Density and lattice parameter a across a set of crystals with the cubic perovskite structure

For 9 crystals with the cubic perovskite structure we list here the density and lattice parameter a, which were obtained from calculations with CHGNet 0.3.0, carried out in the chgnet package. The mean atomic mass in the table is not a result of the calculations but follows directly from the chemical formula.

```
crystal  density (g/cm³)  a (Å)  mean atomic mass (u)
BaTiO3             5.889   4.04                  46.6
RbNbF3             4.466   4.44                  47.1
BaMoO3             6.511   4.16                  56.3
CsSnF3             4.736   4.77                  61.7
BaIrO3             9.200   4.08                  75.5
CsPbF3             5.564   4.91                  79.4
CsPbCl3            3.914   5.74                  89.3
CsPbBr3            4.397   6.03                 116.0
CsPbI3             4.545   6.41                 144.2
```

Comparing the lattice parameter a with the mean atomic mass, one finds that the two mostly rise together, a larger lattice parameter a going with a higher mean atomic mass in most of the table. A departure from this tendency is seen for RbNbF3 and BaIrO3. Of the two, RbNbF3 has the larger lattice parameter a, 4.44 Å compared with 4.08 Å, whereas its mean atomic mass, 47.1 u, is lower than the 75.5 u of BaIrO3. Averaged over the 4 crystals that contain lead, the lattice parameter a comes to 5.77 Å, compared with 4.30 Å for the remainder.